**Band gap and ionisation energy of films with (110) faces: Calculated Values**

For 9 films with (110) faces, the band gap and ionisation energy were calculated with rSCAN using VASP, and the table gives the results. Structures come from a prior relaxation with r2SCAN.

| crystal | crystal structure | film | band gap (eV) | ionisation energy (eV) |
|---|---|---|---|---|
| LaSO(110) | Cmce | 13.4 Å | 2.066 | 3.768 |
| Mg2Ge(110) | antifluorite | 11.2 Å | 0.411 | 4.122 |
| Ba2S3(110) | I4_1md | 8.3 Å | 2.424 | 4.649 |
| GaSb(110) | zinc blende | 13.0 Å | 0.622 | 4.731 |
| CdO(110) | zinc blende | 10.8 Å | 0.657 | 5.930 |
| KCl(110) | rock salt | 13.3 Å | 5.093 | 6.126 |
| MgSe(110) | zinc blende | 6.3 Å | 3.083 | 6.181 |
| ZrSnS4(110) | Imma | 7.7 Å | 1.147 | 6.487 |
| TiO2(110) | P4_2/mnm | 16.2 Å | 1.997 | 7.679 |

The largest band gap in the table belongs to KCl(110), at 5.093 eV, and the smallest to Mg2Ge(110), at 0.411 eV. The ionisation energy does not follow the band gap in any clear way here.